The table lists maximum zone-centre phonon frequency without LO shift, minimum optical phonon frequency and density for 6 crystals that contain silicon. All values were calculated with CHGNet 0.3.0 in the chgnet package.

\begin{tabular}{lrrr}
\hline
crystal & max. phonon at Γ, no LO shift (cm⁻¹) & min. optical phonon at Γ (cm⁻¹) & density (g/cm³) \\
\hline
SrAl2Si2 (P-3m1) & 208.51 & 77.4 & 2.86 \\
ThPt2Si2 (P4/nmm) & 300.98 & 10.7 & 12.46 \\
Si7Sn (R3) & 334.64 & 90.5 & 3.22 \\
Zr2HfSiO8 (Pmm2) & 704.98 & -233.3 & 6.44 \\
ZnCdSiO4 (Pmc2\_1) & 715.28 & 42.5 & 6.21 \\
SiGeO4 (Pmn2\_1) & 871.81 & 158.7 & 5.13 \\
\hline
\end{tabular}

Sorting by minimum optical phonon frequency roughly reverses the order by density. The crystals with a higher minimum optical phonon frequency mostly show a lower density. The trend fails for SiGeO4 and SrAl2Si2. By minimum optical phonon frequency, SiGeO4 is ahead: 158.7 cm⁻¹ against 77.4 cm⁻¹. By density, the result is higher for SiGeO4: 5.13 g/cm³ against 2.86 g/cm³. No crystal here exceeds ThPt2Si2 in density, at 12.46 g/cm³. None falls below SrAl2Si2, at 2.86 g/cm³. In the table below, a negative frequency denotes an imaginary one. A structure with an imaginary frequency is not stable in this form.